For this exercise we took 15 crystals of space group I4_1/amd and calculated their maximum atomic spin moment and formation energy with PBE, using VASP 6.6.1. The results are in the table.

| crystal | max. spin moment of an atom (μB) | formation energy (eV/atom) |
|---|---|---|
| MgFe2O4 | 3.82 | -1.620 |
| TiMn2P | 0.00 | -0.738 |
| MnCu2P | 2.96 | -0.199 |
| Mn2GeSn3 | 3.58 | 0.255 |
| NdCuO2 | 2.75 | -2.015 |
| Cr2CuO4 | 2.48 | -1.629 |
| LuFe9Ge2 | 2.26 | -0.117 |
| BaCd3Fe8 | 2.60 | 0.345 |
| LiMn2Ge3 | 2.67 | -0.034 |
| TiMnCuP | 2.59 | -0.549 |
| CeNO4 | 0.92 | -1.316 |
| LuCo9Ge2 | 1.21 | -0.162 |
| TaCo2P | 0.00 | -0.533 |
| CaFe2S4 | 1.30 | -0.629 |
| SrMn9Ge2 | 2.77 | 0.153 |

In this set of crystals, the formation energy told us little about the maximum atomic spin moment. We saw no clear pattern between them. Among the crystals, 4 contain oxygen. Their mean formation energy was -1.645 eV/atom, while the others had a mean formation energy of -0.201 eV/atom. The formation energy was highest for BaCd3Fe8 at 0.345 eV/atom and lowest for NdCuO2 at -2.015 eV/atom.